## Crystals of space group C2: formation energy, density and volume per atom

Using UPET 0.3.1 with PET-OMat-S, the formation energy, density and volume per atom were calculated for 9 crystals of space group C2. The table shows the results. The mean atomic mass follows from the chemical formula alone and did not need any calculation. Calculations of this kind do not show whether all of these crystals can be made, and some of them exist only on paper.

| crystal | formation energy (eV/atom) | density (g/cm³) | volume per atom (Å³) | mean atomic mass (u) |
|---|---|---|---|---|
| Mg2Hg2Ge3PbAs8 | -0.07 | 5.62 | 27.2 | 92 |
| Nb3AsP2 | -0.87 | 6.87 | 16.7 | 69 |
| TiMoN | -0.86 | 7.09 | 12.3 | 53 |
| Al3GaRu2 | -0.58 | 6.90 | 14.1 | 59 |
| FeNi | -0.01 | 8.46 | 11.2 | 57 |
| Ga2In4As5P | -0.25 | 5.13 | 27.1 | 84 |
| AlGa2P3 | -0.49 | 3.44 | 20.9 | 43 |
| Zr3Hf5Si8 | -0.86 | 8.32 | 17.4 | 87 |
| TiVSi2Ge2 | -0.37 | 5.75 | 14.5 | 50 |

In most cases, a crystal with a larger volume per atom has a lower density. Mg2Hg2Ge3PbAs8 goes against this tendency. Its volume per atom is larger than that of AlGa2P3 (27.2 Å³ against 20.9 Å³), yet its density, 5.62 g/cm³, is higher than the 3.44 g/cm³ of AlGa2P3. For Mg2Hg2Ge3PbAs8, the volume per atom is larger than for AlGa2P3, yet the density is higher. This comes from the heavier atoms of Mg2Hg2Ge3PbAs8, which average 92 u against 43 u. With density equal to mean atomic mass over volume per atom, the mass wins. A mean density of 5.15 g/cm³ is found for the 3 crystals that contain phosphorus, and one of 7.02 g/cm³ for the others.